Elastic constant C12 and density were calculated for 6 crystals with the cubic perovskite structure that contain oxygen with PET-MAD-S 1.6+D3(BJ) in UPET 0.3.1 and are collected below.

| crystal | C12 (GPa) | density (g/cm³) |
|---|---|---|
| SrHfO3 | 68.7 | 7.5 |
| SrZrO3 | 71.5 | 5.3 |
| SrTiO3 | 98.1 | 5.2 |
| CaTiO3 | 102.0 | 4.0 |
| BaTiO3 | 103.4 | 6.1 |
| PbTiO3 | 117.5 | 8.3 |

The highest density belongs to PbTiO3 (8.3 g/cm³) and the lowest to CaTiO3 (4.0 g/cm³). No clear relation between elastic constant C12 and density in this table. The elastic constant C12 of CaTiO3 (102.0 GPa) is close to that of BaTiO3 (103.4 GPa), but their density values are 4.0 g/cm³ and 6.1 g/cm³. Down the group, density rises at each step: SrTiO3 5.2 g/cm³, SrZrO3 5.3 g/cm³, SrHfO3 7.5 g/cm³.